**Comparing density, density of states near the Fermi level, formation energy and lattice parameter a among crystals of space group R3m that contain arsenic**

Using CP2K 2026.2 with PBE+D3(BJ), the density, density of states near the Fermi level, formation energy and lattice parameter a were calculated for 13 crystals of space group R3m that contain arsenic, and the results are gathered in the table.

| crystal | density (g/cm³) | DOS within 0.2 eV of the Fermi level (states/eV per atom) | formation energy (eV/atom) | a (Å) |
|---|---|---|---|---|
| InBBiAs | 6.9 | 0.1 | 0.347 | 4.0916 |
| CdSiAs2 | 4.8 | 0.3 | 0.108 | 4.1137 |
| AlBSbAs | 4.6 | 0.2 | 0.067 | 3.8344 |
| Ga3Sb2As4P | 4.9 | 0.3 | 0.019 | 3.9641 |
| AlGaBiAs | 5.7 | 0.1 | -0.037 | 4.2756 |
| ZnGeAs2 | 5.2 | 0.2 | -0.055 | 4.0369 |
| GaInSbAs | 5.4 | 0.1 | -0.056 | 4.3286 |
| GaInAsN | 5.9 | 0.1 | -0.075 | 3.7832 |
| Ga2AsN | 5.6 | 0.1 | -0.081 | 3.6017 |
| ZnSnAs2 | 5.4 | 0.1 | -0.095 | 4.1696 |
| InBAsN | 5.9 | 0.0 | -0.103 | 3.4737 |
| GaAsTeSe2 | 6.0 | 0.1 | -0.227 | 3.8730 |
| Al3Ga2BiAs4 | 4.9 | 0.0 | -0.259 | 4.1116 |

At one end of the range sits GaInSbAs, with a lattice parameter a of 4.3286 Å. At the other end is InBAsN, with 3.4737 Å. The formation energy does not follow the lattice parameter a in any clear way across this set.

Compare InBBiAs (lattice parameter a 4.0916 Å, formation energy 0.347 eV/atom) with Al3Ga2BiAs4 (lattice parameter a 4.1116 Å, formation energy -0.259 eV/atom): nearly equal in lattice parameter a, yet clearly apart in formation energy. Of the crystals in the table, 3 contain nitrogen. Their mean lattice parameter a is 3.6195 Å, against 4.0799 Å for the others.